The table lists the density of states near the Fermi level and volume per atom of 8 crystals of three elements, calculated with PBEsol in Quantum ESPRESSO 7.5.

```
crystal	DOS within 0.2 eV of the Fermi level (states/eV per atom)	volume per atom (Å³)
FeCoNi2 (F-43m)	1.06	10.7
HfGeN2 (P4/mmm)	0.36	11.5
MoSiC2 (P-4m2)	0.67	11.6
LaVO3 (R-3c)	0.55	11.6
Ti2AlN (P6_3/mmc)	0.46	12.9
TiVSi4 (Amm2)	0.51	13.3
CoSiGe (half-Heusler)	0.42	13.4
HfCo2Pt2 (I4/mmm)	0.85	15.2
```

The highest density of states near the Fermi level belongs to FeCoNi2, at 1.06 states/eV per atom, while HfGeN2 has the lowest, at 0.36 states/eV per atom. In this table, the volume per atom and the density of states near the Fermi level show no clear relation.

For the 3 crystals that contain cobalt, the mean density of states near the Fermi level comes to 0.78 states/eV per atom. The remaining crystals have a mean of 0.51 states/eV per atom. HfGeN2 and MoSiC2 have nearly the same volume per atom (11.5 Å³ and 11.6 Å³) but clearly different densities of states near the Fermi level (0.36 states/eV per atom and 0.67 states/eV per atom).